**Results for phosphorus-doped crystals, maximum atomic spin moment, gap between filled and empty levels and substitution energy**

For 7 phosphorus-doped crystals I computed the maximum atomic spin moment, gap between filled and empty levels and substitution energy with PBE in GPAW, and the results are collected in the table below.

<table>
<tr><th>crystal</th><th>crystal structure</th><th>defect</th><th>max. spin moment of an atom (μB)</th><th>gap between filled and empty levels (eV)</th><th>substitution energy (eV)</th></tr>
<tr><td>ScTa2AlO8</td><td>Imm2</td><td>P-doped, cell of 36 atoms</td><td>0.25</td><td>0.579</td><td>8.3</td></tr>
<tr><td>ZrHfSi2O8</td><td>I-4</td><td>P-doped, cell of 24 atoms</td><td>0.25</td><td>0.518</td><td>7.8</td></tr>
<tr><td>TiO2</td><td>P4_2/mnm</td><td>P-doped, cell of 24 atoms</td><td>0.28</td><td>0.622</td><td>6.5</td></tr>
<tr><td>Mg2Se3C2O3</td><td>C2</td><td>P-doped, cell of 30 atoms</td><td>0.21</td><td>0.335</td><td>4.4</td></tr>
<tr><td>ZnCdO2</td><td>R3m</td><td>P-doped, cell of 28 atoms</td><td>0.22</td><td>0.000</td><td>4.1</td></tr>
<tr><td>BaMgSe2</td><td>R-3m</td><td>P-doped, cell of 28 atoms</td><td>0.23</td><td>0.000</td><td>2.6</td></tr>
<tr><td>KBiTe2</td><td>R-3m</td><td>P-doped, −0.8% biaxial strain in the (0001) plane, cell of 28 atoms</td><td>0.05</td><td>0.000</td><td>1.9</td></tr>
</table>

As a rough rule in this table, the gap between filled and empty levels is larger for crystals whose substitution energy is higher, although not every pair follows it. The trend breaks for P-doped ScTa2AlO8 relative to P-doped TiO2, where a higher substitution energy (8.3 eV rather than 6.5 eV) comes with a gap between filled and empty levels that is smaller, namely 0.579 eV rather than 0.622 eV.

The defect energies are for neutral defects, with atoms exchanged with the pure elements.